# Table of surface energy and mean nearest-neighbour distance for films that contain cadmium

These are calculated values, not measured ones: surface energy and mean nearest-neighbour distance for 10 films that contain cadmium, computed with SevenNet-l3i5 using SevenNet.

```
crystal           crystal structure    film  surface energy (J/m²)  mean nearest-neighbour distance (Å)
Zn2CdO3(100)                 Cmc2_1  10.2 Å                    0.8                               1.9914
CaCd2P2(11-20)                P-3m1   8.5 Å                    0.6                               2.6618
CdO(100)                   P4_2/mnm   6.1 Å                    0.4                               2.1149
CaCdF4(100)                    C2/m   6.2 Å                    0.4                               2.3525
Zn4CdSe5(100)                 I-4m2   8.2 Å                    0.3                               2.4616
CdSe(110)               zinc blende  11.0 Å                    0.3                               2.6431
MgZn2Cd2Te5(010)               Imm2   8.9 Å                    0.2                               2.7092
Cd2PCl(11-20)                   R3m   4.3 Å                    0.2                               2.4773
CdTe(10-10)                wurtzite   4.0 Å                    0.1                               2.8141
CdHgTeSe(11-20)                P3m1   9.1 Å                    0.1                               2.6910
```

CaCd2P2(11-20) and CdHgTeSe(11-20) have nearly the same mean nearest-neighbour distance (2.6618 Å and 2.6910 Å), but clearly different surface energies: 0.6 J/m² and 0.1 J/m². The mean nearest-neighbour distance and the surface energy tend to move in opposite directions in this table. CaCd2P2(11-20) and Zn4CdSe5(100) go against this: the mean nearest-neighbour distance of CaCd2P2(11-20) is larger (2.6618 Å against 2.4616 Å), yet its surface energy is higher (0.6 J/m² against 0.3 J/m²). The 3 crystals that contain tellurium have a mean surface energy of 0.1 J/m², against 0.4 J/m² for the rest.